**Crystals that contain nickel: longitudinal speed of sound and density**

This table holds calculated longitudinal speed of sound and density for 8 crystals that contain nickel. The method was MACE-MPA-0, run in MACE 0.3.16. One column is different: the mean atomic mass is taken from the formula, not from the calculations.

```json
[
  {"crystal": "NiCu2Ag3Sn2", "structure": "Pmm2", "longitudinal speed of sound (km/s)": 3.5, "density (g/cm³)": 9.25, "mean atomic mass (u)": 93},
  {"crystal": "Mn2NiAg", "structure": "P4/mmm", "longitudinal speed of sound (km/s)": 4.7, "density (g/cm³)": 7.87, "mean atomic mass (u)": 69},
  {"crystal": "NiPd6PtSi4Ge4", "structure": "Cm", "longitudinal speed of sound (km/s)": 4.7, "density (g/cm³)": 8.79, "mean atomic mass (u)": 81},
  {"crystal": "Ni3Ag", "structure": "Cmmm", "longitudinal speed of sound (km/s)": 5.2, "density (g/cm³)": 9.33, "mean atomic mass (u)": 71},
  {"crystal": "Ni4WMo3", "structure": "P-6m2", "longitudinal speed of sound (km/s)": 5.5, "density (g/cm³)": 10.99, "mean atomic mass (u)": 88},
  {"crystal": "MnFeNi6", "structure": "Pmm2", "longitudinal speed of sound (km/s)": 5.9, "density (g/cm³)": 8.54, "mean atomic mass (u)": 58},
  {"crystal": "Co3Ni", "structure": "P2/m", "longitudinal speed of sound (km/s)": 6.2, "density (g/cm³)": 8.98, "mean atomic mass (u)": 59},
  {"crystal": "Al2CoNi", "structure": "Imm2", "longitudinal speed of sound (km/s)": 7.0, "density (g/cm³)": 6.03, "mean atomic mass (u)": 43}
]
```

Crystals with a higher longitudinal speed of sound tend to have a lower mean atomic mass. The rule is not strict. Compare Ni4WMo3 and Mn2NiAg. Ni4WMo3 has the higher longitudinal speed of sound, 5.5 km/s against 4.7 km/s. But its mean atomic mass, 88 u, is higher than the 69 u of Mn2NiAg. The mean longitudinal speed of sound is 4.5 km/s for the 3 crystals that contain silver, and 5.9 km/s for the rest. The highest longitudinal speed of sound belongs to Al2CoNi, with 7.0 km/s. The lowest longitudinal speed of sound belongs to NiCu2Ag3Sn2, with 3.5 km/s.